The values in the following table are the maximum atomic spin moments of 12 crystals of space group P3m1. I obtained them from PBE calculations carried out in SIESTA. Unlike the other columns, the mean atomic mass comes from the formula and not from any calculation.

```
crystal     mean atomic mass (u)  max. spin moment of an atom (μB)
Mg2Mn4SeS5                 42.30                             4.608
NiAg2Pt                   117.38                             0.710
La3FeO6                    56.86                             3.909
Al4CoCu3                   44.69                             1.211
TiTaNb2Co8                 73.84                             0.810
TiWCN                      64.43                             0.603
MnCo9PdPt                  73.90                             3.122
TaNbCrC3                   60.31                             2.014
Co3Ni2Ru                   65.88                             1.696
Nb3Mn8Al                   62.10                             1.138
MgZn4CuO6                  37.11                             0.285
MgCdCo4O6                  39.04                             2.603
```

No crystal here exceeds the maximum atomic spin moment of Mg2Mn4SeS5, which is 4.608 μB, and none falls below that of MgZn4CuO6, which is 0.285 μB. I find no clear connection between mean atomic mass and maximum atomic spin moment among these crystals. A near match in mean atomic mass (73.84 u for TiTaNb2Co8, 73.90 u for MnCo9PdPt) does not bring a match in maximum atomic spin moment, which is 0.810 μB and 3.122 μB respectively.